### Table: shear modulus and density of crystals of space group Fmm2

Below are 13 crystals of space group Fmm2. For each one, the table gives shear modulus and density. The values come from GFN1-xTB calculations in tblite 0.8.0.

```
crystal        shear modulus (GPa)  density (g/cm³)
Si2GeSn                       22.2            3.962
Al2Ga5InSb2P6                 31.5            4.147
SiSn3                         15.3            4.970
Si4Ge3Sn                      36.1            3.920
Al2Ga2As3P                    31.5            4.148
Si4GeSn3                      27.1            4.384
Al2Ga2AsP3                    35.0            3.406
Ge3Sn                         19.9            5.127
Ga3InAs2P2                    31.6            4.715
Si2Ge3Sn3                     25.2            4.919
Si9Ge2Sn                      29.9            2.957
Si2Ge4SnPb                    24.2            5.255
Si3Ge                         31.6            2.748
```

There is a tendency here. A higher shear modulus mostly means a lower density. The tendency does not hold for Ga3InAs2P2 and Si2GeSn. The shear modulus is 31.6 GPa for Ga3InAs2P2 and 22.2 GPa for Si2GeSn. The density is 4.715 g/cm³ for Ga3InAs2P2 and 3.962 g/cm³ for Si2GeSn, so higher for Ga3InAs2P2. The shear modulus of Al2Ga2As3P is 31.5 GPa. For Si3Ge, it is 31.6 GPa, nearly the same. But the density values are 4.148 g/cm³ and 2.748 g/cm³.